Electron affinity, minimum direct gap and ionisation energy computed for a set of films with (11-20) faces

This table collects calculated electron affinity, minimum direct gap and ionisation energy for 12 films with (11-20) faces, obtained with r2SCAN+D4 in the unnamed code. Structure relaxation had been done separately with r2SCAN.

```json
[
  {"crystal": "CaSb2O6(11-20)", "crystal structure": "P-31m", "film": "10.6 Å", "electron affinity (eV)": 4.98, "minimum direct gap (eV)": 2.51, "ionisation energy (eV)": 7.5},
  {"crystal": "HgZnTe2(11-20)", "crystal structure": "R3m", "film": "8.9 Å", "electron affinity (eV)": 3.90, "minimum direct gap (eV)": 1.42, "ionisation energy (eV)": 5.3},
  {"crystal": "Cd3SeS2(11-20)", "crystal structure": "P-3m1", "film": "7.7 Å", "electron affinity (eV)": 4.74, "minimum direct gap (eV)": 0.61, "ionisation energy (eV)": 5.4},
  {"crystal": "Al2In2P3N(11-20)", "crystal structure": "P3m1", "film": "5.8 Å", "electron affinity (eV)": 4.22, "minimum direct gap (eV)": 1.39, "ionisation energy (eV)": 5.6},
  {"crystal": "ZnSe(11-20)", "crystal structure": "wurtzite", "film": "6.1 Å", "electron affinity (eV)": 3.37, "minimum direct gap (eV)": 2.81, "ionisation energy (eV)": 6.2},
  {"crystal": "MgS2(11-20)", "crystal structure": "R-3m", "film": "10.0 Å", "electron affinity (eV)": 3.78, "minimum direct gap (eV)": 1.58, "ionisation energy (eV)": 5.2},
  {"crystal": "GaInAs2(11-20)", "crystal structure": "R3m", "film": "6.2 Å", "electron affinity (eV)": 4.57, "minimum direct gap (eV)": 0.95, "ionisation energy (eV)": 5.2},
  {"crystal": "Be4CdSe2S3(11-20)", "crystal structure": "R3m", "film": "3.6 Å", "electron affinity (eV)": 2.99, "minimum direct gap (eV)": 3.63, "ionisation energy (eV)": 6.6},
  {"crystal": "ZnHgTeSe(11-20)", "crystal structure": "P3m1", "film": "8.5 Å", "electron affinity (eV)": 3.96, "minimum direct gap (eV)": 1.52, "ionisation energy (eV)": 5.5},
  {"crystal": "MgZnSe2(11-20)", "crystal structure": "P3m1", "film": "10.4 Å", "electron affinity (eV)": 3.36, "minimum direct gap (eV)": 2.86, "ionisation energy (eV)": 6.2},
  {"crystal": "GaInBiAs(11-20)", "crystal structure": "R3m", "film": "8.8 Å", "electron affinity (eV)": 3.82, "minimum direct gap (eV)": 0.82, "ionisation energy (eV)": 4.6},
  {"crystal": "Zn2BeSe2S(11-20)", "crystal structure": "P3m1", "film": "3.8 Å", "electron affinity (eV)": 2.81, "minimum direct gap (eV)": 3.62, "ionisation energy (eV)": 6.4}
]
```

In general, the minimum direct gap is larger where the ionisation energy is higher. Al2In2P3N(11-20) and MgS2(11-20) are one exception to this tendency: Al2In2P3N(11-20) has the higher ionisation energy (5.6 eV against 5.2 eV), yet its minimum direct gap is smaller (1.39 eV against 1.58 eV). Be4CdSe2S3(11-20) has the largest minimum direct gap in the set, 3.63 eV, while Cd3SeS2(11-20) has the smallest minimum direct gap, 0.61 eV. For the 3 crystals that contain indium, the mean minimum direct gap is 1.05 eV, against 2.28 eV for the rest.